Crystals that contain arsenic: minimum direct gaps

The table gives calculated values of the minimum direct gaps for 11 crystals that contain arsenic. The calculations were done in Elk with AM05. Before these calculations, the crystal structures were relaxed with PBE, which is another method. The column with the mean atomic mass follows from the formula alone and is not a calculated result.

```
crystal                mean atomic mass (u)  minimum direct gap (eV)
BAs (zinc blende)                     42.87                    3.209
Al2AsP (R3m)                          39.96                    2.102
Al4AsP3 (P-4m2)                       34.47                    1.466
CaMgAsI (Pmm2)                        66.55                    1.370
CaMgAsBr (Pmm2)                       54.80                    1.298
AlBSbAs (R3m)                         58.62                    1.082
AlGa2As3 (P3m1)                       65.20                    0.501
Al2SbAs (R3m)                         62.66                    0.398
GaCuAsCl (I2_12_12_1)                 60.91                    0.330
AlGaSbAs (R3m)                        73.35                    0.244
GaAs (wurtzite)                       72.32                    0.167
```

The mean atomic mass and the minimum direct gap tend to move in opposite directions, so a higher mean atomic mass usually comes with a smaller minimum direct gap. CaMgAsI departs from this tendency: its mean atomic mass is higher than that of GaCuAsCl (66.55 u against 60.91 u), yet its minimum direct gap is larger (1.370 eV against 0.330 eV). For the crystals that contain gallium, 4 in total, the mean minimum direct gap is 0.310 eV. For the rest it is 1.561 eV.